Calculated surface energy and mean nearest-neighbour distance of films with (001) faces

For 19 films with (001) faces, the surface energy and mean nearest-neighbour distance come from calculations with r2SCAN in VASP. The table collects them.

| crystal | crystal structure | film | surface energy (J/m²) | mean nearest-neighbour distance (Å) |
|---|---|---|---|---|
| Mo(001) | bcc | 7.8 Å | 3.61 | 2.65 |
| IrMo(001) | Pmma | 9.6 Å | 2.63 | 2.69 |
| Hf2N2O(001) | C2/c | 9.6 Å | 2.38 | 2.03 |
| RuO2(001) | rutile | 4.6 Å | 2.30 | 1.87 |
| ZrHfO4(001) | P-42_1m | 6.4 Å | 1.71 | 1.95 |
| RhGe(001) | Pnma | 9.7 Å | 1.68 | 2.45 |
| Al2Si2O7(001) | C2/c | 13.2 Å | 1.65 | 1.64 |
| NbC(001) | rock salt | 4.4 Å | 1.64 | 2.13 |
| MgO(001) | rock salt | 12.5 Å | 1.10 | 2.09 |
| PtGe2(001) | Pnnm | 4.4 Å | 1.09 | 2.47 |
| RuSe2(001) | Pa-3 | 6.0 Å | 1.03 | 2.40 |
| YbSi(001) | Cmcm | 7.7 Å | 1.02 | 2.72 |
| Cd4HgO5(001) | I4/m | 7.1 Å | 0.73 | 2.34 |
| LuBi(001) | rock salt | 18.4 Å | 0.54 | 3.07 |
| LaBi(001) | rock salt | 9.8 Å | 0.51 | 3.28 |
| CaCl2(001) | Pnnm | 10.3 Å | 0.47 | 2.67 |
| In(001) | I4/mmm | 6.7 Å | 0.38 | 3.29 |
| InI(001) | Cmcm | 9.3 Å | 0.14 | 3.18 |
| CsI3(001) | Pnma | 15.1 Å | 0.09 | 3.15 |

The surface energy is highest for Mo(001) (3.61 J/m²) and lowest for CsI3(001) (0.09 J/m²). Crystals with a larger mean nearest-neighbour distance mostly have a lower surface energy. IrMo(001) and MgO(001) break the tendency. With 2.69 Å, IrMo(001) has a larger mean nearest-neighbour distance than MgO(001), which has 2.09 Å. Yet the surface energy of IrMo(001), 2.63 J/m², is higher than that of MgO(001), 1.10 J/m².